# Comparison of maximum zone-centre phonon frequency without LO shift, volume per atom, formation energy and Young's modulus across crystals that contain molybdenum

For 17 crystals that contain molybdenum, the maximum zone-centre phonon frequency without LO shift, volume per atom, formation energy and Young's modulus were calculated with PET-OMAD-S, using UPET, and the results are collected in the following table. Whether all of these crystals can actually be made is not shown by calculations of this kind, and some exist only on paper.

\begin{tabular}{lrrrr}
\hline
crystal & max. phonon at Γ, no LO shift (cm⁻¹) & volume per atom (Å³) & formation energy (eV/atom) & Young's modulus (GPa) \\
\hline
W3Mo5N8 (P-6m2) & 619.2 & 9.899 & -0.515 & 466.6 \\
Ru11Mo (R32) & 261.7 & 13.463 & -0.012 & 448.3 \\
TiNbMoSi6 (P2) & 397.3 & 13.785 & -0.631 & 286.9 \\
NbMo (R-3m) & 224.9 & 16.813 & 0.291 & 118.7 \\
TiMo7 (P2/m) & 274.8 & 15.299 & -0.066 & 222.4 \\
AgMo (P4/nmm) & 254.0 & 16.180 & 0.394 & 129.1 \\
TaW2MoP4 (Cm) & 434.7 & 14.478 & -0.687 & 298.6 \\
GaMo6Bi (Pm-3) & 248.0 & 15.905 & 0.130 & 284.1 \\
W5Mo2C7 (Cm) & 676.6 & 10.277 & -0.232 & 591.3 \\
AgMo (Cmmm) & 210.7 & 15.726 & 0.470 & 160.7 \\
HfMoC (P3m1) & 634.1 & 13.770 & -0.489 & 204.2 \\
HfMoAs4 (Cm) & 279.1 & 17.870 & -0.525 & 189.8 \\
GaMo3 (Pm-3n) & 265.5 & 14.801 & -0.191 & 311.8 \\
TiTa2Al8Mo (Imm2) & 366.5 & 15.490 & -0.269 & 166.8 \\
Ti2Nb2MoN5 (Cm) & 595.0 & 9.924 & -1.323 & 282.4 \\
ZrW2MoN4 (P2/m) & 606.6 & 10.369 & -0.727 & 473.6 \\
Mo2Si5C7 (R3m) & 864.5 & 10.957 & 0.000 & 265.6 \\
\hline
\end{tabular}

The highest Young's modulus in the table is found for W5Mo2C7, at 591.3 GPa, and the lowest Young's modulus for NbMo, at 118.7 GPa. On the whole, a higher Young's modulus is accompanied by a smaller volume per atom, though some exceptions occur. Exceptions do occur. For GaMo3, a Young's modulus of 311.8 GPa is found together with a volume per atom of 14.801 Å³, and for Mo2Si5C7, a Young's modulus of 265.6 GPa together with a volume per atom of 10.957 Å³. Thus GaMo3 has the higher Young's modulus, but its volume per atom is larger. A similar Young's modulus does not guarantee a similar volume per atom. For TiNbMoSi6 and Ti2Nb2MoN5, the Young's modulus is 286.9 GPa and 282.4 GPa, but the volume per atom is 13.785 Å³ and 9.924 Å³.